For 6 crystals that contain magnesium, we calculated the elastic constant C11, elastic constant C12 and Poisson's ratio with r2SCAN+D4, using the unnamed plane-wave code. The results are given below.

```
crystal      structure  C11 (GPa)  C12 (GPa)  Poisson's ratio
CaMg2Bi2         P-3m1      78.38         26           0.2256
CaMg2Sb2         P-3m1      88.88         30           0.2227
CaMg2As2         P-3m1     115.28         36           0.2027
Mg3Zn2CdSe6       P31m      84.05         46           0.3435
MgHg3S4           P3m1      81.47         53           0.3828
CaMg2N2          P-3m1     235.79         66           0.2014
```

Where the Poisson's ratio is higher, the elastic constant C11 is usually lower. Compared with CaMg2Bi2, Mg3Zn2CdSe6 has a higher Poisson's ratio (0.3435 against 0.2256) but a higher elastic constant C11 (84.05 GPa against 78.38 GPa), contrary to the trend. Of the crystals in the table, MgHg3S4 has the highest Poisson's ratio (0.3828) and CaMg2N2 the lowest Poisson's ratio (0.2014).